# Calculated formation energy, elastic constant C12 and Debye temperature across crystals of four elements

For 10 crystals of four elements, we calculate the formation energy, elastic constant C12 and Debye temperature with SevenNet-0, running the calculations in SevenNet 0.13.0, and collect the results in the table below.

```
crystal      structure  formation energy (eV/atom)  C12 (GPa)  elastic Debye temperature (K)
Hf2TiCN2         P-3m1                       −1.54      219.9                            510
BeFeCoSi         F-43m                       −0.52      180.4                            479
YTaSi2O8           I-4                       −2.92      156.0                            564
LaLuRh6B4       P6/mmm                       −0.71      154.3                            360
MgAl4CdO8        F-43m                       −2.72      151.3                            608
Ti2CoNi2Si4       P3m1                       −0.63      128.1                            242
YAl2InN4         P-42m                       −0.94      121.1                            483
Ba3Sc2HfO9       P-3m1                       −3.03       78.6                            428
Mg2Cd2TeSe3       P3m1                       −0.86       34.5                            186
Hg3TeSeS          P3m1                       −0.16       31.6                            115
```

Where the elastic constant C12 is higher, the Debye temperature tends to be higher too. The trend does not hold for BeFeCoSi and MgAl4CdO8. The elastic constant C12 of BeFeCoSi (180.4 GPa) exceeds that of MgAl4CdO8 (151.3 GPa), while the Debye temperature of BeFeCoSi (479 K) is lower than the 608 K of MgAl4CdO8.